### Films with (010) faces: band gap and ionisation energy

The table covers 6 films with (010) faces. Its columns give the band gap and ionisation energy, as calculated with WC in Quantum ESPRESSO 7.5. The calculations used structures relaxed beforehand with r2SCAN.

```
crystal         crystal structure    film  band gap (eV)  ionisation energy (eV)
Mg2TaN3(010)                 C2/m  13.9 Å            0.3                     4.6
Ga2InAs3(010)                Imm2  12.5 Å            0.7                     4.9
Ta2O5(010)                   Cmmm   6.5 Å            1.9                     5.6
ZnWO4(010)                   P2/c  11.4 Å            3.0                     7.2
OsP2(010)                    Pnnm  11.8 Å            0.5                     5.4
Cd2HgTe2S(010)               Imm2   4.5 Å            1.4                     5.2
```

The ionisation energy and the band gap tend to rise together. A higher ionisation energy usually goes with a larger band gap. OsP2(010) and Ga2InAs3(010) are an exception. OsP2(010) has the higher ionisation energy (5.4 eV against 4.9 eV). Yet its band gap is smaller, at 0.5 eV against 0.7 eV.